# Computed lattice parameter a and bulk modulus of crystals with the bcc structure

Here are 9 crystals with the bcc structure with their lattice parameter a and bulk modulus. None of these numbers were measured. They come from PBEsol calculations run in Quantum ESPRESSO.

```
crystal  a (Å)  bulk modulus (GPa)
Ta       3.283               208.9
Mo       3.130               280.5
Cr       2.814               282.7
Cs       6.009                 2.1
Au       3.239               176.1
Bi       3.914                60.7
Na       4.173                 7.9
V        2.958               197.2
Be       2.492               127.2
```

Sort the crystals by lattice parameter a, and the bulk modulus mostly falls as you go. Ta and Be go against the trend. The lattice parameter a is 3.283 Å for Ta and 2.492 Å for Be. But the bulk modulus is 208.9 GPa for Ta and 127.2 GPa for Be, so it is higher for Ta.